# Nitrogen-doped crystals: gap between filled and empty levels and maximum atomic spin moment

For this exercise we computed the gap between filled and empty levels and maximum atomic spin moment of 7 nitrogen-doped crystals with PBEsol, using Quantum ESPRESSO, and collected the results in the following table.

| crystal | crystal structure | defect | gap between filled and empty levels (eV) | max. spin moment of an atom (μB) |
|---|---|---|---|---|
| LiCrO2 | R-3m | N-doped, cell of 28 atoms | 0.3 | 2.27 |
| SiO2 | rutile | N-doped, cell of 24 atoms | 0.6 | 0.53 |
| LiTaO3 | Cmcm | N-doped, cell of 30 atoms | 0.7 | 0.52 |
| LiGaO2 | R-3m | N-doped, cell of 28 atoms | 0.4 | 0.51 |
| SrTiO3 | cubic perovskite | N-doped, cell of 40 atoms | 0.0 | 0.44 |
| Mg3ZnO4 | Pmm2 | N-doped, cell of 32 atoms | 0.0 | 0.36 |
| Bi2SeO2 | I4/mmm | N-doped, cell of 25 atoms | 0.0 | 0.17 |

The maximum atomic spin moment ranges from 0.17 μB for N-doped Bi2SeO2 up to 2.27 μB for N-doped LiCrO2. As a rule, though not without exceptions, the crystals whose gap between filled and empty levels is larger are also those whose maximum atomic spin moment is larger. Not every pair follows the trend. Compare N-doped LiTaO3 and N-doped LiCrO2: the gap between filled and empty levels is 0.7 eV for N-doped LiTaO3 and 0.3 eV for N-doped LiCrO2, while the maximum atomic spin moment is 0.52 μB and 2.27 μB, so here the maximum atomic spin moment is smaller for the crystal whose gap between filled and empty levels is larger. If we split the table into the 3 crystals that contain lithium and the remaining ones, the mean maximum atomic spin moment is 1.10 μB for the first group and 0.38 μB for the second.